The following table summarises the mean nearest-neighbour distance, maximum zone-centre phonon frequency without LO shift, density and formation energy obtained so far for 7 crystals that contain palladium. Every value comes from a calculation with PET-OMat-S, run in UPET 0.3.1.

```
crystal	mean nearest-neighbour distance (Å)	max. phonon at Γ, no LO shift (cm⁻¹)	density (g/cm³)	formation energy (eV/atom)
Mg4Pd (Ccce)	2.660	257.2	3.0	-0.19
Al4NiPd (P4/mmm)	2.491	350.9	4.6	-0.45
Ni3PdSiGe (Pmma)	2.386	397.6	8.4	-0.38
Ni3PdSiGe (P3m1)	2.401	350.6	8.6	-0.40
AlFeNi3Pd3 (P-4m2)	2.602	298.3	9.2	-0.27
PdBiSb (P-1)	2.809	161.4	9.7	-0.23
Th2Pd (I4/mcm)	3.070	142.0	11.8	-0.50
```

- The highest maximum zone-centre phonon frequency without LO shift in the table belongs to Ni3PdSiGe (Pmma) (397.6 cm⁻¹), and the lowest to Th2Pd (142.0 cm⁻¹).
- The table suggests that a larger mean nearest-neighbour distance goes, more often than not, with a lower maximum zone-centre phonon frequency without LO shift.
- The comparison between Al4NiPd and Ni3PdSiGe (P3m1) runs the other way. Although the mean nearest-neighbour distance of Al4NiPd is larger, at 2.491 Å against 2.401 Å, its maximum zone-centre phonon frequency without LO shift is higher, at 350.9 cm⁻¹ against 350.6 cm⁻¹.
- The mean maximum zone-centre phonon frequency without LO shift of the 4 crystals that contain nickel is 349.4 cm⁻¹. The crystals that remain have a mean maximum zone-centre phonon frequency without LO shift of 186.9 cm⁻¹.